We calculated the defect formation energy, gap between filled and empty levels and maximum shift of a host atom of 8 point defects in crystals that contain oxygen with PBEsol, using Quantum ESPRESSO, and the results are collected in the following table.

```
crystal    crystal structure                                      defect  defect formation energy (eV)  gap between filled and empty levels (eV)  max. shift of a host atom (Å)
HfO2                P4_2/mnm                 O vacancy, cell of 23 atoms                           1.6                                     1.084                            0.0
TiSi3O8                 Cmmm   O vacancy (site 3 of 3), cell of 23 atoms                           6.1                                     0.293                            0.1
ZrO2                P4_2/nmc           Zr interstitial, cell of 49 atoms                          13.1                                     1.188                            0.2
MgGeO3                  C2/m         Ge-on-Mg antisite, cell of 30 atoms                           4.4                                     1.058                            0.2
AlGa2InO6                 R3                Al vacancy, cell of 39 atoms                          12.6                                     0.000                            0.2
ZrTiPb2O6               P4mm  O vacancy (next to 2 Ti), cell of 29 atoms                           4.7                                     0.292                            0.3
BaTiO3                    Pm                Ti vacancy, cell of 29 atoms                          14.7                                     0.000                            0.3
AlGaIn2O6              P-6m2           Ga interstitial, cell of 31 atoms                           4.6                                     0.000                            1.1
```

The maximum shift of a host atom is largest for the Ga interstitial in AlGaIn2O6 (1.1 Å) and smallest for the O vacancy in HfO2 (0.0 Å). Crystals with a larger gap between filled and empty levels tend to have a smaller maximum shift of a host atom. One departure from the trend involves the Zr interstitial in ZrO2 and the O vacancy in TiSi3O8: the Zr interstitial in ZrO2 has the larger gap between filled and empty levels of the two (1.188 eV versus 0.293 eV) but the larger maximum shift of a host atom (0.2 Å versus 0.1 Å).

The defects considered are in the neutral charge state. Their energies are given for atoms exchanged with the pure elements.